**Crystals that contain indium: formation energy, density and volume per atom**

Using the unnamed code at the r2SCAN level, the formation energy, density and volume per atom were obtained for 9 crystals that contain indium. They are listed below.

```
crystal        structure  formation energy (eV/atom)  density (g/cm³)  volume per atom (Å³)
In2Ru               Fddd                     -0.0285             10.0                18.296
In4Ni6AuPd          Pmm2                     -0.0621              9.4                16.362
In2NiPd             C2/m                     -0.3706              8.7                18.731
V5In                Cmmm                      0.0188              7.1                14.482
In7Sb4As3             Cm                     -0.2901              5.6                32.211
Ga3InSb4            Amm2                     -0.2166              5.5                30.433
LiIn2CuTe4           I-4                     -0.5702              5.3                31.670
AlGa6InSb6As2       Imm2                     -0.2384              5.3                28.208
Al3InSe4           Pm-3m                     -0.4154              4.9                21.618
```

The extremes of volume per atom are In7Sb4As3 with 32.211 Å³ and V5In with 14.482 Å³. There is a general tendency for the formation energy to decrease as the volume per atom increases. The tendency does not hold for Ga3InSb4 and In2NiPd. Although Ga3InSb4 has the larger volume per atom of the two (30.433 Å³, 18.731 Å³), its formation energy of -0.2166 eV/atom is higher than the -0.3706 eV/atom of In2NiPd.